## Overview of electron affinity, minimum direct gap and ionisation energy for films that contain cadmium

This page gives calculated electron affinity, minimum direct gap and ionisation energy for 6 films that contain cadmium. The calculations were done in Quantum ESPRESSO 7.5 at the LDA level. All geometries were relaxed with r2SCAN beforehand.

```json
[
  {"crystal": "CdHgS2(11-20)", "crystal structure": "R3m", "film": "8.3 Å", "electron affinity (eV)": 5.0, "minimum direct gap (eV)": 1.0, "ionisation energy (eV)": 6.0},
  {"crystal": "HgCdTe2(11-20)", "crystal structure": "P3m1", "film": "9.2 Å", "electron affinity (eV)": 4.4, "minimum direct gap (eV)": 1.0, "ionisation energy (eV)": 5.4},
  {"crystal": "ZnCdO2(11-20)", "crystal structure": "R3m", "film": "6.9 Å", "electron affinity (eV)": 5.2, "minimum direct gap (eV)": 0.8, "ionisation energy (eV)": 6.1},
  {"crystal": "Cd2TeS(11-20)", "crystal structure": "R3m", "film": "8.7 Å", "electron affinity (eV)": 4.5, "minimum direct gap (eV)": 1.3, "ionisation energy (eV)": 5.7},
  {"crystal": "Cd2TeSe(11-20)", "crystal structure": "P3m1", "film": "8.9 Å", "electron affinity (eV)": 4.4, "minimum direct gap (eV)": 1.4, "ionisation energy (eV)": 5.8},
  {"crystal": "CdSe(110)", "crystal structure": "zinc blende", "film": "10.8 Å", "electron affinity (eV)": 4.8, "minimum direct gap (eV)": 1.0, "ionisation energy (eV)": 5.9}
]
```

On the whole, the electron affinity and the minimum direct gap move in opposite directions: a larger electron affinity tends to come with a smaller minimum direct gap. The trend breaks for Cd2TeS(11-20) and HgCdTe2(11-20). Cd2TeS(11-20) has an electron affinity of 4.5 eV and HgCdTe2(11-20) one of 4.4 eV, yet the minimum direct gap is 1.3 eV for Cd2TeS(11-20) and 1.0 eV for HgCdTe2(11-20), so larger for Cd2TeS(11-20).